Table of density and volume per atom for crystals that contain iridium

This table gives density and volume per atom for 6 crystals that contain iridium. Calculations done in the unnamed code at the PBE+D3(BJ) level. Mean atomic mass is not a calculated result. It follows from the formula.

```
crystal    structure  density (g/cm³)  mean atomic mass (u)  volume per atom (Å³)
CaIrN2          R-3m             9.49                    65                 11.39
AlIr       CsCl type            13.68                   110                 13.30
IrO2          rutile            11.58                    75                 10.72
IrO2        P4_2/mnm            11.58                    75                 10.72
NiPdIrWMo       P3m1            14.88                   127                 14.22
NiPdIrWMo         Cm            14.83                   127                 14.27
```

Sorting by mean atomic mass roughly sorts by volume per atom too. A higher mean atomic mass mostly goes with a larger volume per atom. Not all pairs follow. For IrO2 (rutile), mean atomic mass is 75 u and volume per atom is 10.72 Å³. For CaIrN2, mean atomic mass is 65 u and volume per atom is 11.39 Å³. So the higher mean atomic mass comes with the smaller volume per atom here.